Electron affinity, maximum atomic spin moment and ionisation energy for a set of films that contain oxygen

Here we present electron affinity, maximum atomic spin moment and ionisation energy for 7 films that contain oxygen, all calculated with HSE06 in the unnamed code. Structural relaxation was done separately, with PBEsol.

```
crystal            crystal structure                     film  electron affinity (eV)  max. spin moment of an atom (μB)  ionisation energy (eV)
GdNbO4(101)                   I4_1/a                    9.4 Å                     1.2                              6.94                     6.3
Li2VAlO4(100)                   Pmmn                   10.1 Å                     1.4                              1.47                     4.4
Gd2O3(11-20)                   P-3m1                    3.7 Å                     1.4                              6.88                     5.2
Sr2Fe2Se2OF2(100)             I4/mmm                    4.0 Å                     3.3                              3.47                     5.1
MoO2(111)                          –    8 Å, O at the surface                     3.6                              1.44                     6.0
TaCrO4(100)                   Pmn2_1                    9.1 Å                     3.9                              2.38                     6.7
Ba2CuP2Se2O6(001)                  –  13 Å, Se at the surface                     6.3                              0.73                     6.5
```

As a general tendency, the electron affinity is smaller in crystals whose maximum atomic spin moment is larger. For Sr2Fe2Se2OF2(100) and Li2VAlO4(100) the pattern is reversed: Sr2Fe2Se2OF2(100) leads in maximum atomic spin moment (3.47 μB against 1.47 μB), yet its electron affinity is larger (3.3 eV against 1.4 eV). In this set, the electron affinity spans 1.2 eV (GdNbO4(101)) to 6.3 eV (Ba2CuP2Se2O6(001)).